**Calculated density, formation energy and volume per atom of crystals that contain tantalum**

For 8 crystals that contain tantalum, the density, formation energy and volume per atom were calculated with RPBE, using the unnamed plane-wave code, and are given below. The mean atomic mass in the table was not a result of the calculations but followed from the formula.

```
crystal,structure,density (g/cm³),mean atomic mass (u),formation energy (eV/atom),volume per atom (Å³)
KLa2TaO6,P4mm,6.14,59.39,-2.7774,16.05
KSc2TaO6,P4mm,4.93,40.60,-2.6775,13.67
KTi2TaO6,P4mm,4.51,41.18,-2.4326,15.15
KTaAl2O6,P4mm,5.09,37.00,-2.1519,12.06
Ta3Co3SiGe2,P-6,11.59,99.22,-0.3944,14.21
TaV2,cubic Laves,10.15,94.28,-0.1119,15.42
TaMnZn,Ama2,11.58,100.42,-0.0057,14.40
TaBC2,P6_3mc,8.30,53.95,0.4603,10.79
```

No crystal in the table had a density above that of Ta3Co3SiGe2, which was 11.59 g/cm³, or below that of KTi2TaO6, which was 4.51 g/cm³. Where the mean atomic mass was higher, the density was usually higher too. One counterexample was KTi2TaO6, whose mean atomic mass of 41.18 u was higher than that of KTaAl2O6, at 37.00 u. Its density, 4.51 g/cm³, was nevertheless lower than the 5.09 g/cm³ found for KTaAl2O6. Compared with KTaAl2O6, KTi2TaO6 had heavier atoms but a larger volume per atom (15.15 Å³ against 12.06 Å³), and this made it the less dense of the two. Averaged over the 4 crystals that contain potassium, the density was 5.17 g/cm³. For the rest it was 10.41 g/cm³.